### The net spin moment per atom and band gap of crystals of space group C2

Using VASP at the r2SCAN level, the net spin moment per atom and band gap were worked out for 6 crystals of space group C2, as the table shows. The mean atomic mass in the table was not a result of the calculations. It followed directly from the chemical formula.

| crystal | mean atomic mass (u) | net moment per atom (μB) | band gap (eV) |
|---|---|---|---|
| CoRu4Mo3 | 93.88 | 0.2 | 0.00 |
| Co4RuMo3 | 78.08 | 0.7 | 0.00 |
| MnZnSb2O7 | 43.26 | 0.5 | 0.44 |
| Ni4WMo3O16 | 40.10 | 0.3 | 1.34 |
| CaCo2Si4O12 | 24.33 | 0.4 | 0.44 |
| Li7Mn4RhO12 | 23.47 | 0.6 | 0.67 |

Broadly, the crystals with the higher mean atomic masses were those with the smaller band gaps. A counterexample came from Ni4WMo3O16 and CaCo2Si4O12: with 40.10 u the mean atomic mass of Ni4WMo3O16 was higher than the 24.33 u of CaCo2Si4O12, but its band gap of 1.34 eV was larger than 0.44 eV. Among the 3 crystals that contain cobalt, the band gap averaged 0.15 eV, against 0.82 eV among the rest.

Not all of these crystals were necessarily makeable, and calculations like these could not tell. Some existed only on paper.